Values of gap between filled and empty levels and substitution energy calculated for point defects in crystals that contain tantalum

Listed below are the gap between filled and empty levels and substitution energy of 13 point defects in crystals that contain tantalum, as calculated with r2SCAN using the unnamed code.

```
crystal    crystal structure                      defect  gap between filled and empty levels (eV)  substitution energy (eV)
Ta2O5                   C2/c  Ag-doped, cell of 28 atoms                                       0.7                     13.80
TaNO                    C2/m  Pb-doped, cell of 48 atoms                                       0.7                      8.65
Lu2TaNbO8                 P2  Br-doped, cell of 24 atoms                                       0.8                      6.38
Ta3N5                   Cmcm  Ru-doped, cell of 48 atoms                                       0.6                      6.04
Mg2TaN3                 C2/m  Sn-doped, cell of 36 atoms                                       0.0                      5.97
Ta2VO6              P4_2/mnm  Bi-doped, cell of 36 atoms                                       0.0                      5.46
YTaO4                   P2/c  Sr-doped, cell of 24 atoms                                       0.0                      4.88
LiTaO3                   R3c   B-doped, cell of 40 atoms                                       0.0                      4.55
ScTaO4                  P2/c  Ca-doped, cell of 24 atoms                                       0.0                      4.32
Li7TaO6                   R3   S-doped, cell of 56 atoms                                       4.2                      3.31
CaTa4O11              P6_322   V-doped, cell of 32 atoms                                       2.4                      2.77
TaNbO5                  P2/m  Hf-doped, cell of 28 atoms                                       0.0                      0.74
TaAs                  I4_1md  Nb-doped, cell of 36 atoms                                       0.0                     -0.33
```

When the crystals are compared by substitution energy, no consistent trend in the gap between filled and empty levels is observed. With 13.80 eV, Ag-doped Ta2O5 has the highest substitution energy of all crystals in the table, whereas the substitution energy of Nb-doped TaAs is lowest, at -0.33 eV. Only neutral defects were considered, with energies referenced to the pure elements as the source and sink of atoms.